For 13 crystals that contain aluminium we give the transverse speed of sound and volume per atom. All values were computed with PET-OMat-S+D3(BJ) using UPET.

| crystal | structure | transverse speed of sound (km/s) | volume per atom (Å³) |
|---|---|---|---|
| AlGa2In2P5 | C222 | 3.086 | 22.2 |
| Al3GaRu2 | C2 | 3.666 | 13.7 |
| Al2Ga9InN12 | P31m | 4.339 | 11.6 |
| AlGaIn2Sb4 | P-4m2 | 2.003 | 31.9 |
| Al2GaInN4 | P4/mmm | 4.737 | 9.9 |
| AlAs | Pa-3 | 3.072 | 20.8 |
| ScAlGaN3 | Imm2 | 5.137 | 9.7 |
| ZnAl2Se4 | I-4 | 2.539 | 23.6 |
| Al4P3N | Amm2 | 4.398 | 17.4 |
| AlN | zinc blende | 6.238 | 10.4 |
| Y3Al3InSbN8 | Pm | 3.100 | 13.9 |
| ScAlIn4N6 | Pm | 3.742 | 11.8 |
| MgAlSbTe | R3m | 2.117 | 31.0 |

The transverse speed of sound ranges from 2.003 km/s for AlGaIn2Sb4 to 6.238 km/s for AlN. Where the transverse speed of sound is higher, the volume per atom is mostly smaller. The tendency does not hold for Al4P3N and Al3GaRu2. Although Al4P3N has the higher transverse speed of sound of the two (4.398 km/s, 3.666 km/s), its volume per atom of 17.4 Å³ is larger than the 13.7 Å³ of Al3GaRu2. Splitting the table, the 7 crystals that contain nitrogen average 4.527 km/s in transverse speed of sound, while the others average 2.747 km/s.